Maximum atomic spin moment and maximum gap near the Fermi level of point defects in crystals that contain aluminium

This page collects maximum atomic spin moment and maximum gap near the Fermi level for 6 point defects in crystals that contain aluminium. All values come from optB88-vdW calculations in VASP 6.6.1. The crystal structures used here are relaxed beforehand with r2SCAN.

```
crystal,crystal structure,defect,max. spin moment of an atom (μB),max. gap near the Fermi level (eV)
LaYAl2O6,R32,"Zr-doped, cell of 40 atoms",0.63,3.9
AlN,zinc blende,"Al vacancy, cell of 53 atoms",0.42,2.3
AlGa2N3,Imm2,"Hg-doped, cell of 30 atoms",0.14,1.9
GaAlN2,Cm,"Al interstitial, cell of 37 atoms",0.21,1.3
Sc2AlGaO6,Cm,25% Mg,0.47,2.8
ScAlO3,R3c,25% Zr,0.43,4.6
```

Most crystals that have a larger maximum atomic spin moment also show a larger maximum gap near the Fermi level. One departure is seen for Zr-doped LaYAl2O6, whose maximum atomic spin moment of 0.63 μB is larger than the 0.43 μB of ScAlO3 with 25% Zr, while its maximum gap near the Fermi level of 3.9 eV is smaller than the 4.6 eV of ScAlO3 with 25% Zr. For the 3 crystals that contain oxygen, the mean maximum atomic spin moment is 0.51 μB. For all others it is 0.26 μB.